Calculated Debye temperature and Young's modulus for crystals of space group P4/mmm

The table below lists 14 crystals of space group P4/mmm with their Debye temperature and Young's modulus. All values were calculated with PET-OMat-S in UPET.

| crystal | elastic Debye temperature (K) | Young's modulus (GPa) |
|---|---|---|
| AlFeCo2 | 543.11 | 251.4 |
| TiMoN2 | 531.10 | 227.7 |
| Ba2TaFeO6 | 487.51 | 226.3 |
| Mn3Fe13 | 468.83 | 209.6 |
| CoMoSi2 | 467.31 | 197.1 |
| FeNi2Mo | 455.14 | 236.9 |
| Fe6CoNi | 451.37 | 198.9 |
| Al2AsP | 444.22 | 118.3 |
| Al2TeS | 303.72 | 68.9 |
| MnPt | 298.10 | 175.3 |
| GaIrRe6 | 256.97 | 188.6 |
| SrCa2AsBr3 | 252.49 | 51.9 |
| Hf3Mn | 220.64 | 107.4 |
| K3BaSe2Br | 168.21 | 22.6 |

The highest Young's modulus in the table belongs to AlFeCo2, with 251.4 GPa, and the lowest to K3BaSe2Br, with 22.6 GPa. In most cases, the crystal with the higher Young's modulus also has the higher Debye temperature.

FeNi2Mo and Ba2TaFeO6 go against this tendency. With a Young's modulus of 236.9 GPa, FeNi2Mo is above Ba2TaFeO6 (226.3 GPa), while the Debye temperature of FeNi2Mo, 455.14 K, is lower than that of Ba2TaFeO6, 487.51 K. Splitting the table helps here: the 5 crystals that contain iron have an average Young's modulus of 224.6 GPa, the other crystals one of 128.6 GPa.